In SevenNet, with SevenNet-0+D3(BJ), the mean nearest-neighbour distance and surface energy were calculated for 9 films that contain lithium, and the table reports the results.

```
crystal        crystal structure    film  mean nearest-neighbour distance (Å)  surface energy (J/m²)
CsLiTeO4(100)                I-4  12.1 Å                                 2.01                  0.371
LiCl(110)              rock salt  14.6 Å                                 2.45                  0.550
LiInF4(010)                 Pbcn  17.6 Å                                 1.99                  0.671
Li4WO4(101)                 I4/m   8.7 Å                                 1.89                  0.682
LiNbO3(10-11)                R-3   8.7 Å                                 1.89                  0.970
LiBiO3(11-20)               R-3c  10.9 Å                                 1.96                  1.224
LiGeBO4(100)                 I-4   4.5 Å                                 1.58                  1.431
LiTaO3(11-20)                R3c   7.7 Å                                 1.91                  1.563
LiAlO2(11-20)               R-3m   7.0 Å                                 1.88                  2.416
```

Where the mean nearest-neighbour distance is larger, the surface energy is usually lower. Compare LiBiO3(11-20) and Li4WO4(101). Although the mean nearest-neighbour distance of LiBiO3(11-20) is larger (1.96 Å against 1.89 Å), its surface energy (1.224 J/m²) is higher than the 0.682 J/m² of Li4WO4(101). Consider LiNbO3(10-11) and LiAlO2(11-20): the mean nearest-neighbour distances are nearly equal, 1.89 Å and 1.88 Å, but the surface energies are 0.970 J/m² and 2.416 J/m².